For 11 crystals of space group P-4m2, we calculated the band gaps with TM, using VASP, and the results are collected in the table below. The mean atomic mass is included for reference and is obtained from the formula alone, not from the calculations.

| crystal | band gap (eV) | mean atomic mass (u) |
|---|---|---|
| In2Cu2SnSb | 0.00 | 99.5 |
| HgCdSe2 | 0.00 | 117.7 |
| Si2GeC | 0.00 | 35.2 |
| In2Au2SnSb | 0.00 | 144.0 |
| Ga3AuAs2Se2 | 0.00 | 89.2 |
| ZnPbTe2 | 0.18 | 131.9 |
| Ga3CuAs2Se2 | 0.23 | 72.6 |
| HgZnTe2 | 0.40 | 130.3 |
| B2SbP | 0.49 | 43.6 |
| HgPbSe2 | 0.69 | 141.4 |
| B2AsP | 1.01 | 31.9 |

The mean atomic mass of In2Au2SnSb (144.0 u) is close to that of HgPbSe2 (141.4 u), whereas their band gap is clearly different (0.00 eV and 0.69 eV). Across these crystals, knowing the mean atomic mass says little about the band gap.